Computed mean nearest-neighbour distance and shear modulus for crystals with the Heusler structure

Listed below are 11 crystals with the Heusler structure together with their mean nearest-neighbour distance and shear modulus. These values were obtained from PBEsol calculations in VASP 6.6.1.

\begin{tabular}{lrr}
\hline
crystal & mean nearest-neighbour distance (Å) & shear modulus (GPa) \\
\hline
LiAlCu2 & 2.52 & 46.86 \\
TaAlFe2 & 2.53 & 148.66 \\
YScCu2 & 2.88 & 32.96 \\
Ca2LiGa & 3.20 & 22.97 \\
YPd2Pb & 2.94 & 25.94 \\
LiAl2Ir & 2.60 & 68.17 \\
NbAlFe2 & 2.53 & 135.44 \\
AlCu2Ag & 2.60 & 25.04 \\
VAlFe2 & 2.44 & 147.30 \\
Cd2AgAu & 2.87 & 18.17 \\
TiTaRu2 & 2.68 & 80.49 \\
\hline
\end{tabular}

A tendency is apparent: where the shear modulus is higher, the mean nearest-neighbour distance is usually smaller. One exception is YScCu2, compared with AlCu2Ag. Although the shear modulus of YScCu2 is higher (32.96 GPa against 25.04 GPa), its mean nearest-neighbour distance (2.88 Å) is larger than that of AlCu2Ag (2.60 Å). No monotonic trend in shear modulus is seen down the group in the series VAlFe2 147.30 GPa, NbAlFe2 135.44 GPa, TaAlFe2 148.66 GPa. For the 3 crystals in the table that contain iron, the mean shear modulus amounts to 143.80 GPa. The remaining crystals average 40.08 GPa.